### Minimum direct gaps of crystals that contain silver

This table gives calculated values of minimum direct gaps for 6 crystals that contain silver. The calculations were done with PBE+D3 in GPAW. Before these calculations, the crystal structures were relaxed with a different method, PBE. The mean atomic mass in the table is not a result of the calculations. It follows directly from the chemical formula.

| crystal | structure | minimum direct gap (eV) | mean atomic mass (u) |
|---|---|---|---|
| AgCl | rock salt | 2.90 | 72 |
| Li2Al3AgO6 | C2/m | 2.78 | 25 |
| LiAg3Cl4 | P-43m | 1.94 | 59 |
| CuAgHgI4 | P222 | 0.65 | 126 |
| Al5AgSe8 | F-43m | 0.42 | 62 |
| CuAgCl2 | P3m1 | 0.32 | 61 |

The largest minimum direct gap in this table is that of AgCl, 2.90 eV, while the smallest is that of CuAgCl2, 0.32 eV. In this table, the mean atomic mass and the minimum direct gap show no clear relation to each other.